The table lists the density of states near the Fermi level, density and volume per atom of 8 crystals that contain molybdenum, calculated with PBE in CP2K 2026.2. Mean atomic mass is taken from the formula, not from the calculations.

```
crystal     structure  DOS within 0.2 eV of the Fermi level (states/eV per atom)  mean atomic mass (u)  density (g/cm³)  volume per atom (Å³)
PtMo           P4/mmm                                                       0.90                   146           15.588                15.502
TaWMoN3            R3                                                       0.50                    84           13.307                10.456
TaReMoP3          P-6                                                       0.36                    93           10.400                14.796
MoN           WC type                                                       0.56                    55            8.897                10.261
MoAs           I4_1md                                                       0.75                    85            8.551                16.591
TaWMo2As4       P-6m2                                                       1.05                   107            8.455                21.024
MoSiC2            R3m                                                       0.40                    37            5.221                11.771
ZrTi2MoSi4       Pmm2                                                       0.65                    49            5.182                15.831
```

In most cases, the density of states near the Fermi level is higher where the volume per atom is larger. Compare TaReMoP3 and MoN: volume per atom 14.796 Å³ against 10.261 Å³, density of states near the Fermi level 0.36 states/eV per atom against 0.56 states/eV per atom. Despite the larger volume per atom, TaReMoP3 has the lower density of states near the Fermi level. Of all entries, TaWMo2As4 shows the highest density of states near the Fermi level (1.05 states/eV per atom) and TaReMoP3 the lowest density of states near the Fermi level (0.36 states/eV per atom).